Calculated density of states near the Fermi level, mean nearest-neighbour distance and Fermi velocity for crystals of space group P4mm that contain oxygen

6 crystals of space group P4mm that contain oxygen were calculated with rev-vdW-DF2 in VASP. The table gives their density of states near the Fermi level, mean nearest-neighbour distance and Fermi velocity. The mean atomic mass is not a calculated result. It follows from the formula.

| crystal | DOS within 0.2 eV of the Fermi level (states/eV per atom) | mean atomic mass (u) | mean nearest-neighbour distance (Å) | mean Fermi velocity (×10⁵ m/s) |
|---|---|---|---|---|
| InAuO2 | 0.611 | 86 | 2.2134 | 2.21 |
| MnGeO2 | 0.315 | 40 | 2.0005 | 3.59 |
| MnZnO2 | 0.252 | 38 | 1.9823 | 4.66 |
| ZnCuO2 | 0.232 | 40 | 1.9752 | 5.21 |
| GaCuO2 | 0.354 | 41 | 1.9964 | 5.23 |
| MgCuO2 | 0.179 | 30 | 1.9624 | 6.41 |

As a rule, the entries with larger mean nearest-neighbour distances show lower Fermi velocities. Compare GaCuO2 with MnZnO2: mean nearest-neighbour distance 1.9964 Å and 1.9823 Å, Fermi velocity 5.23 ×10⁵ m/s and 4.66 ×10⁵ m/s. Here the larger mean nearest-neighbour distance comes with the higher Fermi velocity. Averaged over the 3 crystals that contain copper, the Fermi velocity is 5.62 ×10⁵ m/s. The remaining entries average 3.49 ×10⁵ m/s.